In the table, 6 chromium-doped crystals that contain boron are given with their change in volume per atom and distance to the site's neighbours, which were obtained from PET-OMat-S calculations in UPET.

```
crystal,crystal structure,defect,change in volume (%),mean distance to neighbours (Å)
MnB2,P6/mmm,"Cr-doped, cell of 24 atoms",0.2,2.267
MoB2,P6/mmm,"Cr-doped, cell of 24 atoms",-1.3,2.375
Re2B,I4/mcm,"Cr-doped, cell of 24 atoms",-1.1,2.678
FeCoB2,Amm2,"Cr-doped, cell of 24 atoms",0.7,2.147
WB2,P6_3/mmc,"Cr-doped, cell of 48 atoms",-0.8,2.310
Mo3B2,P4/mbm,"Cr-doped, cell of 30 atoms",-1.2,2.587
```

For Cr-doped Re2B, a distance to the site's neighbours of 2.678 Å is calculated, which is the largest in the table. The smallest distance to the site's neighbours is that of Cr-doped FeCoB2, 2.147 Å. Change in volume per atom and distance to the site's neighbours tend to run in opposite directions: where the change in volume per atom is larger, the distance to the site's neighbours is mostly smaller. This does not hold for every pair. Cr-doped Re2B has a larger change in volume per atom than Cr-doped MoB2 (-1.1 % against -1.3 %), but a larger distance to the site's neighbours (2.678 Å against 2.375 Å).